## Minimum direct gap, effective hole mass and effective electron mass for a set of crystals that contain carbon

The table below lists the minimum direct gap, effective hole mass and effective electron mass of 6 crystals that contain carbon, all calculated with PBEsol in GPAW. The crystal structures were relaxed beforehand with r2SCAN.

```
crystal,structure,minimum direct gap (eV),hole mass (mₑ),electron mass (mₑ)
CdCO3,R-3c,3.65,1.6,0.6
BeAl2C2,P-3m1,2.97,0.5,0.4
CaAl2C2,P-3m1,1.82,0.5,0.4
MgCdC2S6,R-3,1.34,1.1,0.5
HfSiC2,P6_3mc,1.10,0.4,0.3
Ge7C5,R3,0.71,0.3,0.3
```

As a rough rule in this table, the minimum direct gap is larger for crystals whose effective hole mass is larger, although not every pair follows it. The trend breaks for MgCdC2S6 relative to BeAl2C2, where a larger effective hole mass (1.1 mₑ rather than 0.5 mₑ) comes with a minimum direct gap that is smaller, namely 1.34 eV rather than 2.97 eV.